For 9 crystals that contain platinum, the density, volume per atom and formation energy were calculated with PET-OMat-S using UPET 0.3.1 and are given below.

```json
[
  {"crystal": "Zn2NiPt", "structure": "Pmmm", "density (g/cm³)": 11.9, "volume per atom (Å³)": 13.4, "formation energy (eV/atom)": -0.40},
  {"crystal": "CoPt", "structure": "WC type", "density (g/cm³)": 15.5, "volume per atom (Å³)": 13.6, "formation energy (eV/atom)": -0.03},
  {"crystal": "NiPtIr2Si4", "structure": "Pm", "density (g/cm³)": 11.0, "volume per atom (Å³)": 14.2, "formation energy (eV/atom)": -0.66},
  {"crystal": "CuPt3", "structure": "Pmmm", "density (g/cm³)": 18.2, "volume per atom (Å³)": 14.8, "formation energy (eV/atom)": -0.07},
  {"crystal": "MgAlPt2", "structure": "P2_1", "density (g/cm³)": 11.8, "volume per atom (Å³)": 15.5, "formation energy (eV/atom)": -0.89},
  {"crystal": "Nb4Pt3P8", "structure": "P-4m2", "density (g/cm³)": 8.5, "volume per atom (Å³)": 15.7, "formation energy (eV/atom)": -0.47},
  {"crystal": "Zr4Pd3PtSi4", "structure": "Pm", "density (g/cm³)": 8.3, "volume per atom (Å³)": 16.6, "formation energy (eV/atom)": -1.05},
  {"crystal": "Pt8SiGe3", "structure": "I4/mmm", "density (g/cm³)": 14.9, "volume per atom (Å³)": 16.8, "formation energy (eV/atom)": -0.47},
  {"crystal": "K2PtBr6", "structure": "Fm-3m", "density (g/cm³)": 4.2, "volume per atom (Å³)": 32.8, "formation energy (eV/atom)": -1.14}
]
```

A higher formation energy mostly goes with a smaller volume per atom. Pt8SiGe3 departs from this trend: its formation energy of -0.47 eV/atom exceeds the -0.89 eV/atom of MgAlPt2, yet its volume per atom of 16.8 Å³ is larger than the 15.5 Å³ of MgAlPt2.